# Calculated maximum gap near the Fermi level, change in volume per atom and distance to the site's neighbours for point defects in crystals that contain silicon

What follows is a table of 16 point defects in crystals that contain silicon. For each, the maximum gap near the Fermi level, change in volume per atom and distance to the site's neighbours come from calculations with PBE, carried out in the unnamed code.

\begin{tabular}{lrrrrr}
\hline
crystal & crystal structure & defect & max. gap near the Fermi level (eV) & change in volume (\%) & mean distance to neighbours (Å) \\
\hline
RuSi & P2\_13 & Fe-doped, cell of 64 atoms & 0.202 & -0.5 & 2.6682 \\
SiC & R-3m & 7.14\% Ga & 0.224 & 1.0 & 2.0389 \\
Si7Ge8Sn & Cm & P-doped, cell of 32 atoms & 0.233 & -0.8 & 2.3593 \\
Si2Ge & Cm & Ga-doped, cell of 24 atoms & 0.353 & 0.7 & 2.4282 \\
SiGe & P1 & Sb-doped, cell of 48 atoms & 0.457 & 1.4 & 2.6091 \\
Si & diamond & 3.12\% P & 0.592 & -0.9 & 2.3511 \\
SiSn3C4 & Amm2 & 16.7\% B & 0.875 & -1.1 & 1.8469 \\
Si2SnC3 & Cm & Al-doped, cell of 24 atoms & 0.993 & 1.1 & 2.0388 \\
In4SiGe3O14 & R-3m & Al-doped, cell of 44 atoms & 1.206 & -0.1 & 1.9235 \\
SnSiO4 & C222\_1 & N-doped, cell of 24 atoms & 1.332 & 0.9 & 1.7499 \\
Si3GeO8 & P2/m & Bi-doped, cell of 48 atoms & 1.768 & 5.2 & 2.1336 \\
Zn2SiSnO6 & R3 & In-doped, cell of 40 atoms & 1.828 & 3.3 & 2.1322 \\
MgZnSiGeO6 & R3 & Sb-doped, cell of 40 atoms & 2.113 & 6.2 & 2.3032 \\
Mg2SiSnO6 & R3 & B-doped, cell of 40 atoms & 2.923 & 1.4 & 2.2214 \\
Mg2SiGeO6 & R3 & In-doped, cell of 40 atoms & 3.668 & 4.4 & 2.1316 \\
MgHfSi2O7 & C2 & Ga-doped, cell of 33 atoms & 4.734 & 1.8 & 1.8643 \\
\hline
\end{tabular}

Crystals with a larger maximum gap near the Fermi level tend to have a larger change in volume per atom as well. Compare SiSn3C4 with 16.7% B and SiC with 7.14% Ga: the maximum gap near the Fermi level is larger for SiSn3C4 with 16.7% B (0.875 eV, against 0.224 eV), while the change in volume per atom is smaller (-1.1 %, against 1.0 %). The change in volume per atom ranges from -1.1 % for SiSn3C4 with 16.7% B up to 6.2 % for Sb-doped MgZnSiGeO6.